# Data set on films that contain sulfur, with work function and surface energy

For 8 films that contain sulfur, work function and surface energy were calculated with LDA in Quantum ESPRESSO and are given in the table.

\begin{tabular}{lrrrr}
\hline
crystal & crystal structure & film & work function (eV) & surface energy (J/m²) \\
\hline
Pb2SeS(010) & C2/m & 6.3 Å & 4.46 & 0.695 \\
ZrS(001) & P4/nmm & 10.7 Å & 3.55 & 0.534 \\
AgAuSeS(11-20) & R3m & 6.0 Å & 5.55 & 0.244 \\
Zr2HfS6(11-20) & P-3m1 & 4.7 Å & 5.22 & 0.232 \\
Ba2TiNbS6(10-10) & P-3m1 & 11.5 Å & 3.98 & 0.383 \\
VTl2CS(11-20) & P-6m2 & 5.1 Å & 4.00 & 0.771 \\
IrSbS(100) & Pmn2\_1 & 7.7 Å & 5.18 & 1.684 \\
Nb2S5(010) & Pmmn & 15.1 Å & 5.59 & 0.568 \\
\hline
\end{tabular}

In work function, the table spanned 3.55 eV (ZrS(001)) to 5.59 eV (Nb2S5(010)). No clear relation between work function and surface energy was found in this table. Although Zr2HfS6(11-20) and IrSbS(100) were close in work function (5.22 eV, 5.18 eV), their surface energy was not: 0.232 J/m² for Zr2HfS6(11-20), 1.684 J/m² for IrSbS(100).